## Crystals of space group P4/nmm and their Fermi velocity, lattice parameter c and mean nearest-neighbour distance

For 6 crystals of space group P4/nmm, we compute the Fermi velocity, lattice parameter c and mean nearest-neighbour distance with r2SCAN, using the unnamed code, and collect the results in the table below. The formula of each crystal fixes its mean atomic mass, so this column is not a result of the calculations.

```
crystal  mean Fermi velocity (×10⁵ m/s)  mean atomic mass (u)   c (Å)  mean nearest-neighbour distance (Å)
TiMo                                3.3                  71.9  6.5240                               2.7116
TaPd                                4.8                 143.7  6.0650                               2.6949
TaRh                                3.5                 141.9  6.0325                               2.6143
TaPt                                5.6                 188.0  5.9753                               2.6909
FeMo                                4.0                  75.9  5.8278                               2.5953
TaNi                                4.6                 119.8  5.7854                               2.5706
```

TaPt has the highest Fermi velocity in the table (5.6 ×10⁵ m/s), and TiMo has the lowest Fermi velocity (3.3 ×10⁵ m/s). Most crystals follow one pattern here: the higher the mean atomic mass, the higher the Fermi velocity. The trend breaks for TaRh and FeMo. Although the mean atomic mass of TaRh is higher (141.9 u, compared with 75.9 u for FeMo), the Fermi velocity of TaRh is lower (3.5 ×10⁵ m/s, compared with 4.0 ×10⁵ m/s). TaPd and TaRh have nearly the same mean atomic mass (143.7 u and 141.9 u), but their Fermi velocities differ clearly (4.8 ×10⁵ m/s and 3.5 ×10⁵ m/s).